Calculation setup: PBEsol, code VASP 6.6.1. The table gives defect formation energy, outward shift of the neighbours and maximum shift of a host atom for 10 point defects in crystals that contain boron.

```
crystal   crystal structure                                                   defect  defect formation energy (eV)  mean outward shift of neighbours (Å)  max. shift of a host atom (Å)
FeNiB2                 C2/m                      Fe-on-Ni antisite, cell of 24 atoms                         −0.41                                 −0.02                            0.1
MgTiB2O6                R-3                      Ti-on-Mg antisite, cell of 40 atoms                          0.93                                 −0.07                            0.1
NiB                    Cmcm                             Ni vacancy, cell of 23 atoms                          1.33                                 −0.01                            0.1
MgScB4                 Pmmm                B vacancy (site 1 of 2), cell of 23 atoms                          3.31                                  0.19                            0.2
CsB3C5                 Amm2  C-on-B antisite (next to 2 B and 1 C), cell of 36 atoms                         −1.84                                 −0.10                            0.2
AlB2As2P               P3m1          B-on-P antisite (site 1 of 2), cell of 48 atoms                          2.21                                 −0.17                            0.2
Al3B5N8                  Cm                N vacancy (site 7 of 8), cell of 31 atoms                          6.29                                  0.13                            0.2
B6PN5                    R3          P-on-B antisite (site 1 of 4), cell of 48 atoms                          6.51                                  0.27                            0.3
LiB2C4                 Amm2                C vacancy (site 1 of 3), cell of 27 atoms                          2.17                                  0.39                            0.4
AlB2PN2                Imm2                              P vacancy, cell of 29 atoms                         −0.93                                 −0.30                            0.5
```

The largest outward shift of the neighbours in the table belongs to the C vacancy in LiB2C4 (0.39 Å), the smallest to the P vacancy in AlB2PN2 (−0.30 Å). Crystals with a larger outward shift of the neighbours tend to have a higher defect formation energy as well, though not without exceptions.

The Fe-on-Ni antisite in FeNiB2 goes against this: its outward shift of the neighbours is larger than that of the B-on-P antisite in AlB2As2P (−0.02 Å against −0.17 Å), yet its defect formation energy is lower (−0.41 eV against 2.21 eV). Another case of this kind concerns the C vacancy in LiB2C4 and the N vacancy in Al3B5N8. Of the two, the C vacancy in LiB2C4 has the larger outward shift of the neighbours, 0.39 Å as opposed to 0.13 Å, whereas its defect formation energy is lower: 2.17 eV against 6.29 eV for the N vacancy in Al3B5N8. 3 of the crystals contain aluminium. Their mean outward shift of the neighbours is −0.11 Å, compared with 0.09 Å for the rest. For the defects: neutral charge state, with the pure elements as the reservoir for exchanged atoms.